## Density and mean nearest-neighbour distance of crystals that contain cadmium

We used VASP 6.6.1 with PBEsol to calculate the density and mean nearest-neighbour distance of 8 crystals that contain cadmium. The table shows the values. The mean atomic mass needs no calculation. It follows from the formula.

| crystal | structure | density (g/cm³) | mean atomic mass (u) | mean nearest-neighbour distance (Å) |
|---|---|---|---|---|
| CdAu2Sn | F-43m | 13.00 | 156.26 | 2.960 |
| Mg2CdBi2 | P-3m1 | 6.82 | 115.80 | 2.982 |
| MgCdHg3Se5 | Imm2 | 6.66 | 113.33 | 2.628 |
| CdPtSi | half-Heusler | 10.01 | 111.86 | 2.624 |
| Cd3Pd | Cu3Au type | 10.16 | 110.91 | 2.949 |
| Cd3HgS4 | Pm-3m | 6.94 | 83.26 | 2.711 |
| Ca2MgCd2HgO6 | Cm | 5.73 | 52.16 | 2.177 |
| V2ZnCdS7 | C2 | 3.38 | 45.83 | 2.184 |

There is a tendency for the mean nearest-neighbour distance to increase with the mean atomic mass. The tendency does not hold for MgCdHg3Se5 and Cd3Pd. Although the mean atomic mass of MgCdHg3Se5 is higher (113.33 u against 110.91 u), its mean nearest-neighbour distance is smaller (2.628 Å against 2.949 Å). The largest mean nearest-neighbour distance in the table is that of Mg2CdBi2, 2.982 Å. The smallest is that of Ca2MgCd2HgO6, 2.177 Å.